# Results for crystals of space group Fm-3c: lattice parameter a, net spin moment per atom outside the frozen 4f shells and formation energy

The lattice parameter a, net spin moment per atom outside the frozen 4f shells and formation energy of 6 crystals of space group Fm-3c were obtained from PBE calculations performed with VASP 6.6.1 and are collected in the table. The mean atomic mass was determined from the formula of each crystal, not from the calculations.

| crystal | mean atomic mass (u) | a (Å) | net moment per atom, without frozen 4f (μB) | formation energy (eV/atom) |
|---|---|---|---|---|
| DyGaCo12 | 67.1 | 11.22 | 1.3 | -0.06 |
| DyFeCu12 | 70.1 | 11.53 | 0.2 | -0.01 |
| TmMnCu12 | 70.5 | 11.56 | 0.2 | 0.00 |
| DyBeFe12 | 60.1 | 11.30 | 1.9 | 0.02 |
| TmMn12Fe | 63.1 | 11.08 | 0.0 | 0.05 |
| Li12DyFe | 21.5 | 12.95 | 0.1 | 0.18 |

The formation energy ranges from -0.06 eV/atom for DyGaCo12 to 0.18 eV/atom for Li12DyFe. The mean atomic mass and the formation energy are found to change in opposite directions in most cases. A departure from this tendency is seen for TmMnCu12 and DyGaCo12. Although the mean atomic mass of TmMnCu12 (70.5 u) is higher than that of DyGaCo12 (67.1 u), its formation energy is higher, at 0.00 eV/atom against -0.06 eV/atom.